### Calculated Young's modulus, elastic constant C44, minimum optical phonon frequency and bulk modulus of crystals of space group P-6m2

This table gives calculated Young's modulus, elastic constant C44, minimum optical phonon frequency and bulk modulus for 10 crystals of space group P-6m2. The method is MACE-MPA-0, and the program is MACE 0.3.16.

\begin{tabular}{lrrrr}
\hline
crystal & Young's modulus (GPa) & C44 (GPa) & min. optical phonon at Γ (cm⁻¹) & bulk modulus (GPa) \\
\hline
TaNbP2 & 275.2 & 143 & 109.38 & 186.6 \\
Nb2MoCN2 & 286.3 & 68 & 104.71 & 324.9 \\
TaNb2CN2 & 310.5 & 76 & 96.25 & 326.9 \\
ZrMoCS & 174.9 & 66 & 61.35 & 166.5 \\
Y2MnCoO6 & 136.2 & 89 & 59.94 & 144.7 \\
Mn6CoMo & 124.2 & 34 & 56.78 & 145.1 \\
BaLiBi & 33.2 & 8 & 51.80 & 23.9 \\
InNiSn2 & 47.4 & 22 & 48.45 & 55.9 \\
MgInAu2Sn & 44.5 & 19 & 30.50 & 60.2 \\
CaZnO2 & 91.9 & 55 & -139.73 & 99.7 \\
\hline
\end{tabular}

TaNbP2 has the highest minimum optical phonon frequency in the table, 109.38 cm⁻¹, and CaZnO2 has the lowest, at -139.73 cm⁻¹. The Young's modulus and the minimum optical phonon frequency tend to rise together: a higher Young's modulus usually comes with a higher minimum optical phonon frequency.

CaZnO2 and BaLiBi go against the tendency. With 91.9 GPa against 33.2 GPa, the Young's modulus of CaZnO2 is higher, while its minimum optical phonon frequency, -139.73 cm⁻¹, is lower than that of BaLiBi, 51.80 cm⁻¹. Another exception: TaNb2CN2 has a higher Young's modulus than TaNbP2 (310.5 GPa against 275.2 GPa), yet its minimum optical phonon frequency is lower, 96.25 cm⁻¹ compared with 109.38 cm⁻¹. The 3 crystals that contain niobium have a mean minimum optical phonon frequency of 103.45 cm⁻¹, the others one of 24.16 cm⁻¹. A negative value in the frequency column is an imaginary frequency by convention. It indicates that this form of the structure is not stable.